Listed here are 11 crystals that contain copper together with their density of states near the Fermi level and formation energy. The calculations used PBEsol as implemented in GPAW. Only the mean atomic mass is not calculated. It is fixed by the formula. Not every crystal listed is known to be makeable. Calculations of this kind cannot decide that, and some exist only on paper.

```
crystal             mean atomic mass (u)  DOS within 0.2 eV of the Fermi level (states/eV per atom)  formation energy (eV/atom)
CuAg (CsCl type)                      86                                                        0.3                      0.1048
TiCu2Mo (P4mm)                        68                                                        1.0                      0.0930
MgV3Cu3Pd (P4mm)                      59                                                        0.6                      0.0673
GaCuSn (I4mm)                         84                                                        0.4                      0.0653
NiCuAuSn (F-43m)                     109                                                        0.5                      0.0484
Cu2Ag3AuSn2 (R3m)                    111                                                        0.2                      0.0358
Zn3Cu3P4 (P-43m)                      51                                                        0.4                      0.0298
CuTe (zinc blende)                    96                                                        0.7                      0.0059
Nb2CoCuSn2 (P3m1)                     91                                                        0.8                     -0.1243
SrCu2Sb2 (P-3m1)                      92                                                        0.4                     -0.3061
Na2CuBiF6 (P4/mmm)                    43                                                        0.1                     -2.0161
```

The formation energy and the density of states near the Fermi level of these crystals vary independently, as far as the table shows. The highest density of states near the Fermi level in the table belongs to TiCu2Mo, at 1.0 states/eV per atom, and the lowest to Na2CuBiF6, at 0.1 states/eV per atom.